Listed below are 8 crystals that contain chromium together with their volume per atom and density. These quantities were computed with SevenNet-l3i5, and the calculations were run in SevenNet. The column for mean atomic mass is derived from the composition of each crystal rather than from the calculations.

```
crystal	volume per atom (Å³)	density (g/cm³)	mean atomic mass (u)
CrSb2 (Pnn2)	23.5	6.97	98.51
CrTe (rock salt)	23.4	6.37	89.80
MnCr2Sb3 (P-3m1)	20.3	7.16	87.37
CrCo2Se4 (C2/m)	17.5	6.60	69.39
KCr2FeO8 (C2/m)	16.3	2.78	27.24
CrAlMo (I4mm)	14.0	6.94	58.31
Ba2HfCrO6 (P4/mmm)	13.9	7.19	60.11
Cr2CN (P-6m2)	8.4	6.39	32.50
```

The volume per atom and the mean atomic mass vary largely in the same direction: a larger volume per atom usually coincides with a higher mean atomic mass. A counterexample is provided by KCr2FeO8 and Ba2HfCrO6. With a volume per atom of 16.3 Å³, KCr2FeO8 exceeds the 13.9 Å³ of Ba2HfCrO6 in this respect, yet its mean atomic mass is lower: 27.24 u, as opposed to 60.11 u for Ba2HfCrO6.